Crystals of space group Imm2: band gaps

We calculated the band gaps of 13 crystals of space group Imm2 with r2SCAN+rVV10, using VASP 6.6.1. The results are collected in the table. We did not relax the structures again. They had been relaxed earlier with r2SCAN. Unlike the other columns, the mean atomic mass followed directly from the formula.

```
crystal	band gap (eV)	mean atomic mass (u)
In2B3N5	1.65	33
HfTi2VO8	0.48	38
SrCaZr2O6	4.24	41
In2B3P5	0.29	42
Mg2Cd3O5	0.92	47
HfTi2WO8	0.00	49
AlGa2AsP2	1.76	51
Zr2NbCN2	0.00	53
Hf2Ti2NbC3N2	0.00	61
In2B3As5	0.28	64
HfTaNbC3	0.00	81
Ta2W2Si7Ge	0.00	83
ReMoTe2S2	0.00	100
```

On the whole, the mean atomic mass tended to be lower where the band gap was larger. In2B3As5 and HfTi2WO8 went against the tendency. The band gap was larger for In2B3As5 (0.28 eV) than for HfTi2WO8 (0.00 eV), while the mean atomic mass of In2B3As5 (64 u) was higher than that of HfTi2WO8 (49 u). Replacing one element by heavier members of its group gave the series In2B3N5 1.65 eV, In2B3P5 0.29 eV, In2B3As5 0.28 eV. The band gap decreased at each step.